Crystals of space group R-3m: volume per atom and formation energy

Calculation setup: PET-MAD-S 1.6, code UPET. The table gives volume per atom and formation energy for 11 crystals of space group R-3m. Unlike the other columns, mean atomic mass follows from the formula and was not calculated.

```
crystal     volume per atom (Å³)  mean atomic mass (u)  formation energy (eV/atom)
Sc5Al2N7                    10.4                  26.9                     -1.9591
Y2Sc2Al3N7                  10.9                  31.9                     -1.6620
AlGaCu6F12                  13.7                  35.3                     -1.8944
CaCdF4                      13.2                  38.1                     -3.3971
V2GaC                       11.9                  45.9                     -0.5728
Cd4SeS3                     20.9                  78.1                     -0.7253
CuAg                        14.6                  85.7                      0.1428
SrSn2As2                    28.2                  95.0                     -0.6182
HfTaC2                      11.7                  95.9                     -0.9528
V3BiSb                      18.3                  96.7                     -0.0304
Bi4Te2Se                    34.3                 167.2                     -0.2554
```

Crystals with a larger volume per atom tend to have a higher mean atomic mass as well, though not without exceptions. Compare AlGaCu6F12 with HfTaC2: volume per atom 13.7 Å³ against 11.7 Å³, so AlGaCu6F12 has the larger volume per atom. Its mean atomic mass, 35.3 u, is still lower than the 95.9 u of HfTaC2. The largest volume per atom in the table belongs to Bi4Te2Se (34.3 Å³), the smallest to Sc5Al2N7 (10.4 Å³).